### Distance to the site's neighbours, change in volume per atom and density of states near the Fermi level for bismuth-doped crystals that contain sulfur

Calculated distance to the site's neighbours, change in volume per atom and density of states near the Fermi level of 11 bismuth-doped crystals that contain sulfur are given below. Method: PBE+D3(BJ). Program: GPAW.

| crystal | crystal structure | defect | mean distance to neighbours (Å) | change in volume (%) | DOS within 0.4 eV of the Fermi level (states/eV per atom) |
|---|---|---|---|---|---|
| TiMoSe2S2 | P3m1 | Bi-doped, cell of 36 atoms | 2.8756 | 1.3 | 0.401 |
| VWTe2S2 | P3m1 | Bi-doped, cell of 24 atoms | 2.9284 | 0.5 | 0.369 |
| TaWSe2S2 | P3m1 | Bi-doped, cell of 36 atoms | 2.7823 | 2.5 | 0.315 |
| NbMoSe2S2 | P-6m2 | Bi-doped, cell of 24 atoms | 2.7801 | 4.3 | 0.307 |
| NbWS4 | P-6m2 | Bi-doped, cell of 24 atoms | 3.0265 | 2.8 | 0.295 |
| TiPtTe3S | Pm | Bi-doped, cell of 24 atoms | 2.8427 | 0.2 | 0.292 |
| HfTeS | P3m1 | Bi-doped, cell of 27 atoms | 3.0590 | -0.4 | 0.286 |
| TaWSe3S | P3m1 | Bi-doped, cell of 24 atoms | 3.0266 | 1.2 | 0.284 |
| NbMoSeS3 | P3m1 | Bi-doped, cell of 24 atoms | 3.0408 | 1.1 | 0.283 |
| TaMoSeS3 | P3m1 | Bi-doped, cell of 24 atoms | 2.6740 | 4.3 | 0.220 |
| TaW2MoS8 | Pmm2 | Bi-doped, cell of 24 atoms | 2.6455 | 5.8 | 0.191 |

The table shows a tendency toward a smaller distance to the site's neighbours in crystals with a larger change in volume per atom. Bi-doped NbWS4 and Bi-doped TiPtTe3S depart from this. The change in volume per atom of Bi-doped NbWS4 is larger (2.8 % against 0.2 %), but its distance to the site's neighbours is larger (3.0265 Å against 2.8427 Å). Mean change in volume per atom: 0.1 % for the 3 crystals that contain tellurium, 2.9 % for the rest. Of the crystals listed, Bi-doped TaW2MoS8 has the largest change in volume per atom and Bi-doped HfTeS the smallest.